### Calculated minimum direct gap, density and mean nearest-neighbour distance of crystals of two elements

Using the unnamed code with HSE06, minimum direct gap, density and mean nearest-neighbour distance were computed for 13 crystals of two elements, and these values make up the table below.

```
crystal,structure,minimum direct gap (eV),density (g/cm³),mean nearest-neighbour distance (Å)
Li2O,antifluorite,7.2,2.1,1.9775
MgO,R3m,5.2,2.8,1.9726
BP,wurtzite,3.6,3.0,1.9536
WO3,ReO3 type,2.8,7.1,1.8912
Ga2Se3,I4_1md,2.7,4.4,2.3861
BiO2,C2/c,2.7,9.2,2.0951
In2O3,C2/m,2.6,7.0,2.0800
Mg2C,antifluorite,2.3,2.5,2.3445
Ga2Te5,I4/m,1.7,5.7,2.7004
In2S3,C2/m,1.5,4.5,2.4849
InP,wurtzite,1.4,4.7,2.5533
RuSi,P2_13,0.9,8.3,2.3620
Ca2C,antifluorite,0.8,2.5,2.7153
```

At the top of the range stands Ca2C, with a mean nearest-neighbour distance of 2.7153 Å. At the bottom stands WO3, with 1.8912 Å. If the rows are compared pairwise, the one with the larger mean nearest-neighbour distance usually has the smaller minimum direct gap. Compare Li2O with WO3. With 1.9775 Å against 1.8912 Å, Li2O has the larger mean nearest-neighbour distance, and still its minimum direct gap is larger: 7.2 eV against 2.8 eV. Turning to Ga2Te5 and RuSi, we meet another exception. The mean nearest-neighbour distance is larger for Ga2Te5 (2.7004 Å) than for RuSi (2.3620 Å), yet the minimum direct gap of Ga2Te5 is larger, at 1.7 eV compared with 0.9 eV for RuSi.